# Tabulated electron affinity and ionisation energy for films with (11-20) faces

The table below lists the electron affinity and ionisation energy of 12 films with (11-20) faces. All values were calculated with PBE+D3(BJ) using CP2K. Prior to these calculations, the structures had been relaxed with PBEsol.

| crystal | crystal structure | film | electron affinity (eV) | ionisation energy (eV) |
|---|---|---|---|---|
| ZnS(11-20) | wurtzite | 11.3 Å | 3.517 | 6.142 |
| NaSbTeSe(11-20) | R3m | 4.2 Å | 2.896 | 4.476 |
| Al2Ga2InSb5(11-20) | R3m | 8.8 Å | 3.980 | 4.651 |
| LaZnAgAs2(11-20) | P3m1 | 4.3 Å | 2.883 | 3.851 |
| ZnSiP2(11-20) | P3m1 | 3.7 Å | 4.236 | 5.813 |
| Si2GeSnC2(11-20) | P3m1 | 5.2 Å | 4.516 | 4.580 |
| MgZn3O4(11-20) | R3m | 4.8 Å | 3.876 | 5.704 |
| GaAs(11-20) | wurtzite | 12.0 Å | 3.680 | 4.859 |
| GaInSbP(11-20) | R3m | 8.4 Å | 3.916 | 4.788 |
| Al3AsP2(11-20) | P3m1 | 3.9 Å | 3.747 | 5.916 |
| NaLiCl2(11-20) | R-3m | 11.3 Å | 1.779 | 6.497 |
| InCuSe2(11-20) | P3m1 | 8.1 Å | 4.405 | 5.072 |

Of all entries, the ionisation energy of NaLiCl2(11-20) is the highest, with 6.497 eV. The ionisation energy of LaZnAgAs2(11-20) is the lowest, with 3.851 eV. When the entries are compared, no systematic connection is found between the ionisation energy and the electron affinity.